Volume per atom, net spin moment per atom outside the frozen 4f shells and formation energy across a set of crystals of space group Fm-3m that contain germanium

For 10 crystals of space group Fm-3m that contain germanium, we calculated the volume per atom, net spin moment per atom outside the frozen 4f shells and formation energy with PBE in VASP 6.6.1, and the results are listed in the table. The mean atomic mass in the table is not a calculated result. It follows directly from the chemical formula.

| crystal | volume per atom (Å³) | net moment per atom, without frozen 4f (μB) | formation energy (eV/atom) | mean atomic mass (u) |
|---|---|---|---|---|
| Pr2Ni12Pd9Ge6 | 15.0 | 0.000 | -0.305 | 82 |
| Pr6Co16SiGe6 | 15.3 | 0.260 | -0.295 | 78 |
| Er6Fe16Ge7 | 14.8 | 0.202 | -0.285 | 83 |
| Pr3Ni20Ge6 | 14.0 | 0.000 | -0.247 | 70 |
| Pr6Fe16Ge7 | 16.5 | 1.018 | -0.169 | 77 |
| Tb6Cr16Si6Ge | 16.0 | 0.000 | -0.110 | 70 |
| Dy6Mn23Ge | 15.5 | 0.693 | 0.054 | 77 |
| Nd3Fe20Ge6 | 14.7 | 1.503 | 0.069 | 68 |
| Tb6Mg15Fe8Ge | 20.5 | 0.603 | 0.156 | 61 |
| Nd3Mn20Ge6 | 14.9 | 0.918 | 0.163 | 68 |

The formation energy runs from -0.305 eV/atom for Pr2Ni12Pd9Ge6 up to 0.163 eV/atom for Nd3Mn20Ge6. Compare formation energy and mean atomic mass and you find that the higher the formation energy, the lower the mean atomic mass, in most but not all cases.

A counterexample is Dy6Mn23Ge, which has a higher formation energy than Pr3Ni20Ge6 (0.054 eV/atom against -0.247 eV/atom) and still a mean atomic mass that is higher (77 u against 70 u). It helps to group the crystals. Those that contain praseodymium, 4 in all, have a mean formation energy of -0.254 eV/atom, while the others come to 0.008 eV/atom.